### Films that contain indium: surface energy, minimum direct gap, electron affinity and ionisation energy

We ran PBEsol calculations in Quantum ESPRESSO 7.5 for 8 films that contain indium. The table shows the resulting surface energy, minimum direct gap, electron affinity and ionisation energy.

```
crystal         crystal structure   film  surface energy (J/m²)  minimum direct gap (eV)  electron affinity (eV)  ionisation energy (eV)
Ga2InAs2P(100)               Imm2  4.1 Å                    0.6                     1.74                     3.7                     5.3
InAlN2(11-20)                 R3m  4.9 Å                    1.7                     0.65                     4.5                     5.0
InTlS2(11-20)            P6_3/mmc  3.8 Å                    0.2                     2.00                     3.7                     5.7
AlInO3(11-20)                 R3m  8.1 Å                    1.4                     1.61                     5.0                     6.6
In2AsP(11-20)                 R3m  8.5 Å                    0.6                     1.05                     4.0                     5.1
AlGa2InS6(010)                 Cm  7.4 Å                    0.5                     0.71                     4.7                     5.4
In2SeS(100)                Pmn2_1  4.0 Å                    0.2                     1.38                     4.3                     5.5
Ga3InP4(010)                   Cm  3.9 Å                    0.6                     2.00                     3.8                     5.5
```

As a rule, a larger electron affinity comes with a smaller minimum direct gap. There may be exceptions. Compare AlInO3(11-20) (electron affinity 5.0 eV, minimum direct gap 1.61 eV) with InAlN2(11-20) (electron affinity 4.5 eV, minimum direct gap 0.65 eV). AlInO3(11-20) has the larger electron affinity, yet the larger minimum direct gap.